# Computed density and volume per atom, crystals that contain tin

UPET was used with PET-OMat-S+D3(BJ) to calculate the density and volume per atom of the 12 crystals that contain tin tabulated below. Mean atomic masses are included for reference and are derived from the formulae, not from the calculations.

| crystal | density (g/cm³) | mean atomic mass (u) | volume per atom (Å³) |
|---|---|---|---|
| SiGeSn2O8 (Pmmm) | 6.05 | 38.84 | 10.662 |
| TiSnS4 (P-3m1) | 3.98 | 49.14 | 20.516 |
| V2Sn2SeS7 (P3m1) | 4.42 | 53.56 | 20.101 |
| Cu2ZnSnS4 (I-42m) | 4.67 | 54.93 | 19.516 |
| MgSn3O4 (Amm2) | 5.40 | 55.55 | 17.068 |
| ZrSn2S6 (C2/m) | 4.28 | 57.89 | 22.443 |
| Cd2GeSnP4 (Aem2) | 4.71 | 67.51 | 23.796 |
| HfSnS4 (P3m1) | 5.29 | 70.91 | 22.244 |
| HfGeSn3Se5S5 (P3m1) | 5.54 | 77.49 | 23.213 |
| ZrSnSe4 (I-4) | 4.88 | 87.64 | 29.834 |
| Sn4Se7S (Cm) | 5.77 | 88.31 | 25.397 |
| CsRbSn2Br6 (P4/mmm) | 3.96 | 93.52 | 39.203 |

The values of volume per atom span from 10.662 Å³ (SiGeSn2O8) up to 39.203 Å³ (CsRbSn2Br6). There is a broad tendency for a higher mean atomic mass to go with a larger volume per atom. One counter-example is MgSn3O4, whose mean atomic mass of 55.55 u is higher than the 49.14 u of TiSnS4. Even so, its volume per atom is smaller, at 17.068 Å³ compared with 20.516 Å³.